Crystals that contain niobium: calculated mean nearest-neighbour distance and formation energy

The mean nearest-neighbour distance and formation energy of 17 crystals that contain niobium were calculated with r2SCAN in GPAW 26.7.0, and the results are collected in the following table. It should be kept in mind that such calculations cannot tell us whether every one of these crystals can be made. Some are known only on paper.

| crystal | structure | mean nearest-neighbour distance (Å) | formation energy (eV/atom) |
|---|---|---|---|
| KNbO3 | cubic perovskite | 2.1585 | -2.788 |
| NbFeP | half-Heusler | 2.3972 | -0.628 |
| TaNb2Ru2W | P4mm | 2.7412 | -0.250 |
| TaNb3As2P2 | Cm | 2.5588 | -0.921 |
| NbN | zinc blende | 2.0517 | -0.891 |
| Ta2NbN3 | P-6 | 2.0781 | -1.355 |
| Ti5NbN6 | P-3m1 | 2.1249 | -1.792 |
| Nb3Cu | Cu3Au type | 2.8592 | 0.147 |
| HfNbW2Mo4 | P4/mmm | 2.7695 | -0.082 |
| TiTaNb2N4 | P3m1 | 2.2003 | -1.398 |
| Ta4NbMoC6 | Cm | 2.1934 | -0.599 |
| TaNbCN | P4/mmm | 2.2135 | -0.881 |
| NbBiTe4 | Imma | 2.8577 | -0.299 |
| Ta2Nb2TeC2S | Pmm2 | 2.3908 | -0.399 |
| Nb2GeAs | P6_3/mmc | 2.5917 | -0.457 |
| TaNbN2 | Pmma | 2.2053 | -1.284 |
| Nb2SiC | Pmmn | 2.2439 | -0.391 |

The formation energy is highest for Nb3Cu, at 0.147 eV/atom, and lowest for KNbO3, at -2.788 eV/atom. If we order the crystals by mean nearest-neighbour distance, the formation energy mostly increases along the list, so a larger mean nearest-neighbour distance tends to come with a higher formation energy.

TaNb3As2P2 and Ta4NbMoC6 go against this tendency. TaNb3As2P2 has the larger mean nearest-neighbour distance (2.5588 Å against 2.1934 Å), yet its formation energy is lower: -0.921 eV/atom against -0.599 eV/atom. Averaging the formation energy over the 6 crystals that contain nitrogen gives -1.267 eV/atom, compared with -0.606 eV/atom for the rest.